This table summarizes minimum direct gaps of 20 crystals that contain strontium, as computed at the HSE06@PBE level with GPAW. All structures had previously been relaxed at the r2SCAN level. Unlike the other columns, the mean atomic mass comes from the formula alone.

| crystal | structure | mean atomic mass (u) | minimum direct gap (eV) |
|---|---|---|---|
| Sr2TaInO6 | I4/m | 57 | 6.056 |
| SrCaHf2O6 | I-42m | 58 | 6.033 |
| BaSr2Cl6 | P-6 | 58 | 5.899 |
| Sr3Ta2O8 | R-3m | 58 | 5.737 |
| BaSrZr2O6 | Cmmm | 50 | 5.285 |
| SrC2S2N2 | C2/c | 29 | 5.085 |
| Ba3SrZr2O8 | Amm2 | 58 | 5.080 |
| Sr2MgWO6 | I4/m | 48 | 4.836 |
| SrHfSnPbO6 | Pmmm | 69 | 4.733 |
| Sr3WO6 | Fm-3m | 54 | 4.623 |
| SrSn2PbO6 | P4/mmm | 63 | 4.167 |
| SrS | rock salt | 60 | 4.062 |
| Sr2TaAlO6 | P4/mmm | 48 | 3.547 |
| SrTe2C2N2 | C2/c | 56 | 3.299 |
| SrBi2O6 | P-31m | 67 | 2.897 |
| SrCa3Zn2N4 | Amm2 | 39 | 1.826 |
| SrGaGeH | P3m1 | 58 | 1.159 |
| SrCaSi | Pnma | 52 | 0.886 |
| Sr2Si | Pnma | 68 | 0.865 |
| BaSrSn2S6 | Imm2 | 65 | 0.606 |

Minimum direct gaps range from 0.606 eV for BaSrSn2S6 to 6.056 eV for Sr2TaInO6. No clear relation between minimum direct gap and mean atomic mass is apparent in this table.